Listed here are 15 vanadium-doped crystals together with their substitution energy, distance to the site's neighbours and change in volume per atom. The values were computed with PBE in the unnamed code.

```
crystal      crystal structure                                                             defect  substitution energy (eV)  mean distance to neighbours (Å)  change in volume (%)
TiMoN2                P6_3/mmc                                          V-doped, cell of 32 atoms                      -0.9                            2.141                 -0.70
CdSnTe3                    R3m                                          V-doped, cell of 35 atoms                      -0.2                            2.753                 -0.35
TiW7                      P2/m                                          V-doped, cell of 32 atoms                       0.0                            2.729                 -0.45
Ta2NbGe6                  C222                                          V-doped, cell of 36 atoms                       0.3                            2.769                 -0.72
HfTi3                   P4/mmm                                          V-doped, cell of 32 atoms                       0.3                            2.996                 -1.30
Nb2W                     P-3m1  V-doped, +1% biaxial strain in the (0001) plane, cell of 27 atoms                       0.4                            2.818                 -0.28
TiNb3N4                   Imm2                                          V-doped, cell of 32 atoms                       0.7                            2.181                 -0.61
HfTi7Si8                    Pm                                          V-doped, cell of 32 atoms                       0.8                            2.603                 -0.74
ZrTiSi2                 Pmn2_1                                          V-doped, cell of 32 atoms                       0.9                            2.618                 -0.69
HfTiSi2                 P2_1/m                                          V-doped, cell of 32 atoms                       1.0                            2.631                 -1.53
Cd2TeSe                  P-4m2                                          V-doped, cell of 32 atoms                       1.1                            2.615                 -0.89
Si2GeN4                     Cc                                          V-doped, cell of 28 atoms                       1.4                            1.875                  2.09
In                         hcp                                          V-doped, cell of 36 atoms                       1.5                            3.261                 -1.94
Zr4Pd3PtSi4                 Pm                                          V-doped, cell of 24 atoms                       1.8                            3.023                 -1.71
Zr3HfO8                   Pmm2                                          V-doped, cell of 48 atoms                       3.7                            1.854                  0.09
```

In this table the substitution energy and the change in volume per atom show no clear relation.

Energies are stated for neutral defects, where atoms are exchanged with the pure elements.